In the table, 9 films that contain aluminium appear with their minimum direct gap, electron affinity and ionisation energy. Each value was calculated with LDA in GPAW 26.7.0. The calculations started from structures that had been relaxed with PBE.

| crystal | crystal structure | film | minimum direct gap (eV) | electron affinity (eV) | ionisation energy (eV) |
|---|---|---|---|---|---|
| Al2PN(11-20) | R3m | 3.5 Å | 2.777 | 3.184 | 5.920 |
| AlN(110) | zinc blende | 6.2 Å | 2.669 | 3.562 | 6.024 |
| Al2Ga3As3P2(100) | Imm2 | 4.0 Å | 1.879 | 3.746 | 5.625 |
| AlGaBiAs(11-20) | R3m | 4.3 Å | 1.463 | 3.909 | 5.190 |
| GaAlN2(11-20) | P3m1 | 9.5 Å | 2.241 | 3.918 | 6.159 |
| Al2GaP3(100) | I-4m2 | 3.9 Å | 2.154 | 3.935 | 6.080 |
| AlAs(110) | zinc blende | 18.2 Å | 1.504 | 4.589 | 5.508 |
| ScAlN2(001) | – | 9 Å, Al at the surface | 0.443 | 5.229 | 5.672 |
| VAlO4(100) | I-4m2 | 3.7 Å | 2.832 | 5.376 | 8.096 |

Reading down the column, we found the largest minimum direct gap for VAlO4(100) (2.832 eV) and the smallest minimum direct gap for ScAlN2(001) (0.443 eV). As a rule, though not without exceptions, the crystals with the larger minimum direct gap were also those with the higher ionisation energy.

One exception was Al2PN(11-20). Its minimum direct gap of 2.777 eV was larger than the 2.241 eV of GaAlN2(11-20), but its ionisation energy of 5.920 eV was lower than the 6.159 eV of GaAlN2(11-20). With a minimum direct gap of 2.777 eV, Al2PN(11-20) was close to VAlO4(100) at 2.832 eV. Their ionisation energies, however, were clearly apart, at 5.920 eV and 8.096 eV.